Lattice parameter c and mean nearest-neighbour distance for a set of crystals of space group Pmmn

Calculations with rVV10 in the unnamed plane-wave code gave the lattice parameter c and mean nearest-neighbour distance of the 11 crystals of space group Pmmn in this table.

| crystal | c (Å) | mean nearest-neighbour distance (Å) |
|---|---|---|
| WMoTe4 | 6.2346 | 2.7659 |
| LuSBr | 7.9446 | 2.7122 |
| CuTe | 7.1013 | 2.6333 |
| GaSBr | 7.5862 | 2.4840 |
| CdHgO2 | 6.9527 | 2.3879 |
| CoSBr | 7.8253 | 2.3197 |
| Nb2S5 | 5.8647 | 2.2801 |
| TiClO | 7.4715 | 2.1554 |
| CrClO | 7.6755 | 2.1103 |
| VClO | 7.8209 | 2.0952 |
| FeClO | 7.7967 | 2.0585 |

In this table, lattice parameter c and mean nearest-neighbour distance show no clear relation. At 2.7659 Å, the mean nearest-neighbour distance of WMoTe4 is the largest. At 2.0585 Å, that of FeClO is the smallest.